### Calculated band gap and volume per atom of crystals that contain sulfur

The table below lists the band gap and volume per atom of 12 crystals that contain sulfur, as calculated with PBEsol in the unnamed plane-wave code.

| crystal | structure | band gap (eV) | volume per atom (Å³) |
|---|---|---|---|
| BaS | Imm2 | 2.65 | 41.7 |
| BaS | WC type | 1.84 | 31.2 |
| KS | P-62m | 1.38 | 29.5 |
| SnS | Pnma | 0.74 | 23.4 |
| In2S3 | corundum | 0.45 | 22.0 |
| Ga2S3 | Cc | 1.76 | 21.3 |
| MoS | zinc blende | 0.00 | 18.4 |
| LaAgSO | P4/nmm | 1.32 | 18.0 |
| CrAgS2 | R3m | 0.49 | 17.4 |
| ZrS | Immm | 0.00 | 17.2 |
| NbPS | Immm | 0.00 | 15.8 |
| MnS | rock salt | 0.00 | 14.8 |

The volumes per atom roughly follow the band gaps, with the larger volumes per atom found mostly among the crystals of larger band gap. A counterexample is LaAgSO, whose band gap (1.32 eV) is larger than that of In2S3 (0.45 eV) but whose volume per atom (18.0 Å³) is smaller than the value for In2S3 (22.0 Å³).